This page collects 7 films that contain indium together with their ionisation energy and mean nearest-neighbour distance, which we calculated with r2SCAN using the unnamed code.

| crystal | crystal structure | film | ionisation energy (eV) | mean nearest-neighbour distance (Å) |
|---|---|---|---|---|
| ScInN2(110) | P4/mmm | 6.8 Å | 3.830 | 2.238 |
| Sc3GaIn2N6(100) | C2/m | 14.5 Å | 4.136 | 2.142 |
| AlGa2In2Sb5(11-20) | R3m | 6.8 Å | 4.886 | 2.705 |
| In2O3(010) | Pbcn | 8.3 Å | 6.524 | 2.102 |
| In4CdSb4S(11-20) | R3m | 4.5 Å | 5.113 | 2.686 |
| InCl(001) | Cmcm | 15.8 Å | 5.072 | 2.805 |
| GaInSb2(100) | Pmn2_1 | 4.5 Å | 5.050 | 2.662 |

We could not find any clear connection between the mean nearest-neighbour distance and the ionisation energy in these crystals. The largest mean nearest-neighbour distance in the table belongs to InCl(001) (2.805 Å), and the smallest to In2O3(010) (2.102 Å).